Calculated values only: volume per atom, shear modulus and band gap of 10 crystals of four elements, obtained with the unnamed plane-wave code at the HSE12s level.

\begin{tabular}{lrrr}
\hline
crystal & volume per atom (Å³) & shear modulus (GPa) & band gap (eV) \\
\hline
Al4Co2RhRu (I4/mmm) & 12.03 & 149.2 & 0.00 \\
LiCoIrSi (F-43m) & 10.89 & 140.5 & 0.00 \\
Al4Co2AgRu (I4/mmm) & 12.65 & 112.2 & 0.00 \\
AlGaAu2O4 (R-3m) & 11.43 & 73.3 & 1.59 \\
AlGaCu2O4 (R-3m) & 10.33 & 73.1 & 3.26 \\
AlGaAg2O4 (R-3m) & 11.38 & 56.4 & 2.69 \\
YScAg2S4 (Cmm2) & 20.61 & 35.4 & 2.02 \\
Ga2Cu2TeS3 (C2) & 21.01 & 33.4 & 2.08 \\
GaCuTeS (Cc) & 23.05 & 31.2 & 1.87 \\
Ga2Cu2Te3S (C2) & 25.35 & 28.6 & 1.65 \\
\hline
\end{tabular}

Of all entries, Al4Co2RhRu has the highest shear modulus (149.2 GPa) and Ga2Cu2Te3S the lowest (28.6 GPa). Crystals with a higher shear modulus mostly have a smaller volume per atom, though not in every case. Compare Al4Co2RhRu with AlGaCu2O4. The shear modulus of Al4Co2RhRu is 149.2 GPa, that of AlGaCu2O4 73.1 GPa, and yet the volume per atom of Al4Co2RhRu (12.03 Å³) is larger than that of AlGaCu2O4 (10.33 Å³). Mean shear modulus: 134.0 GPa for the 3 crystals that contain cobalt, 47.3 GPa for all others.